### Crystals that contain gold: elastic constant C12 and Young's modulus

The table lists the elastic constant C12 and Young's modulus of 16 crystals that contain gold. All values were calculated with PET-OMAD-S in UPET 0.3.1.

```
crystal               C12 (GPa)  Young's modulus (GPa)
NbAuN2 (R-3m)               110                    154
AlAu3 (Cu3Au type)          137                     29
InCuAu2 (P-6m2)             110                     61
CsAu (CsCl type)             11                     21
Cs2InAuCl6 (P4/mmm)          20                     33
LuAu (CsCl type)             75                     92
BaAuSb (P6_3/mmc)            44                     69
Au2Se (Pn-3m)                68                     21
YAu (CsCl type)              69                     92
MgAuPd6 (P4/mmm)            151                    129
Cu4Ag2AuSn (P3m1)           108                     77
Li6InAuS4 (R-3)              26                     16
Ta8Au (I4/mmm)              167                    136
ScAu (CsCl type)             91                    105
AuPdSnSb (P3m1)              85                     74
In2Au (antifluorite)         59                     42
```

Of all entries, NbAuN2 had the highest Young's modulus, at 154 GPa, and Li6InAuS4 the lowest, at 16 GPa. Where the elastic constant C12 was higher, the Young's modulus was mostly higher too. An example that did not follow was AlAu3 against YAu. The elastic constant C12 was 137 GPa for AlAu3 and 69 GPa for YAu, yet the Young's modulus of AlAu3 (29 GPa) was lower than that of YAu (92 GPa). Some of the crystals listed here exist only on paper. The calculations did not establish whether each of them can be made.